Table of maximum shift of a host atom and defect formation energy for point defects in crystals that contain nitrogen

Listed here are 9 point defects in crystals that contain nitrogen with their maximum shift of a host atom and defect formation energy, calculated at the MACE-MPA-0 level using MACE.

```
crystal,crystal structure,defect,max. shift of a host atom (Å),defect formation energy (eV)
ScAl2N3,P6_3mc,"Sc interstitial, cell of 49 atoms",1.1,3.7
HfTi2N3,P-3m1,"Hf-on-Ti antisite, cell of 24 atoms",0.0,0.1
Ti4CN3,Cmmm,"N vacancy (site 1 of 2), cell of 31 atoms",0.1,3.0
Y2ScInN4,C2/m,"Cu interstitial, cell of 33 atoms",0.6,4.0
Ti2CN,P4/mmm,"N vacancy, cell of 31 atoms",0.1,3.1
AlGa5N6,P3m1,"Cu interstitial, cell of 49 atoms",0.1,4.3
GaInN2,P-4m2,"Ga vacancy, cell of 31 atoms",0.3,5.9
TiNb2MoN4,Pmm2,"Nb vacancy (site 2 of 2), cell of 31 atoms",0.1,1.2
Ta2W2CN3,Cmm2,"C vacancy, cell of 31 atoms",0.1,1.5
```

The defect formation energy ranges from 0.1 eV for the Hf-on-Ti antisite in HfTi2N3 to 5.9 eV for the Ga vacancy in GaInN2. The table shows a general trend of higher defect formation energies in crystals with larger maximum shifts of a host atom.

The Sc interstitial in ScAl2N3 does not fit this tendency: its maximum shift of a host atom is larger than that of the Cu interstitial in AlGa5N6 (1.1 Å against 0.1 Å), yet its defect formation energy is lower (3.7 eV against 4.3 eV). The mean defect formation energy is 1.9 eV for the 4 crystals that contain titanium and 3.9 eV for the others. The defects are neutral, and their energies refer to atoms exchanged with the pure elements.